The table lists lattice parameter a, Young's modulus and elastic constant C13 for 6 crystals of space group P-31m, calculated with MACE-MPA-0+D3(BJ) in MACE.

```
crystal      a (Å)  Young's modulus (GPa)  C13 (GPa)
YSiTe3      7.1400                     32       4.04
GeSn2Se6    6.4900                     38      10.63
GeBiTe3     7.3483                     40      22.83
SiBiTe3     7.1575                     43      18.60
BaCaSb4O12  5.3104                    130      48.36
GaSiO3      4.6923                    170      63.41
```

Crystals with a higher Young's modulus mostly have a higher elastic constant C13 as well. SiBiTe3 and GeBiTe3 go against this: SiBiTe3 has the higher Young's modulus (43 GPa against 40 GPa), yet its elastic constant C13 is lower, 18.60 GPa against 22.83 GPa. The elastic constant C13 ranges from 4.04 GPa for YSiTe3 to 63.41 GPa for GaSiO3. For the remaining entries the mean elastic constant C13 is 40.80 GPa, against 15.16 GPa for the 3 that contain tellurium.